Computed elastic constant C44, maximum zone-centre phonon frequency without LO shift, elastic constant C33 and elastic constant C13 of crystals of three elements

This page collects the elastic constant C44, maximum zone-centre phonon frequency without LO shift, elastic constant C33 and elastic constant C13 of 13 crystals of three elements, as calculated with LDA in the unnamed plane-wave code.

| crystal | C44 (GPa) | max. phonon at Γ, no LO shift (cm⁻¹) | C33 (GPa) | C13 (GPa) |
|---|---|---|---|---|
| Na2PdC2 (P-3m1) | 10.02 | 1878 | 418.1 | 19.5 |
| Rb2PdC2 (P-3m1) | 5.26 | 1859 | 281.1 | 12.3 |
| MgSiN2 (R3m) | 59.11 | 1061 | 369.9 | 65.8 |
| MoSiC2 (P6_3mc) | 77.96 | 789 | 472.2 | 130.0 |
| ScAlO3 (R-3) | 114.07 | 706 | 344.0 | 132.8 |
| AlInO3 (R3c) | 100.14 | 694 | 265.2 | 100.9 |
| CuSnO2 (P4mm) | 1.76 | 578 | 13.3 | 24.0 |
| ZnCdO2 (P3m1) | 17.81 | 560 | 224.2 | 111.5 |
| CaZnO2 (P3m1) | 19.47 | 540 | 133.0 | 94.1 |
| ZrPCl (P3m1) | 9.64 | 362 | 40.6 | 8.6 |
| Mn3Ge2Sn (P6/mmm) | 88.57 | 328 | 283.8 | 85.1 |
| ZrPI (P3m1) | 15.06 | 325 | 51.6 | 8.6 |
| Hg3TeS2 (I4/mmm) | 20.08 | 242 | 140.1 | 52.0 |

Na2PdC2 has the highest maximum zone-centre phonon frequency without LO shift in the table, at 1878 cm⁻¹, while Hg3TeS2 has the lowest maximum zone-centre phonon frequency without LO shift, at 242 cm⁻¹. A higher maximum zone-centre phonon frequency without LO shift tends to go with a higher elastic constant C33, although not in every case.

Comparing CuSnO2 and Mn3Ge2Sn shows an exception. The maximum zone-centre phonon frequency without LO shift is higher for CuSnO2 (578 cm⁻¹) than for Mn3Ge2Sn (328 cm⁻¹). The elastic constant C33, however, is lower for CuSnO2 (13.3 GPa) than for Mn3Ge2Sn (283.8 GPa). The maximum zone-centre phonon frequency without LO shift of Mn3Ge2Sn and of ZrPI is nearly identical, at 328 cm⁻¹ and 325 cm⁻¹, yet the elastic constant C33 is 283.8 GPa for Mn3Ge2Sn and 51.6 GPa for ZrPI.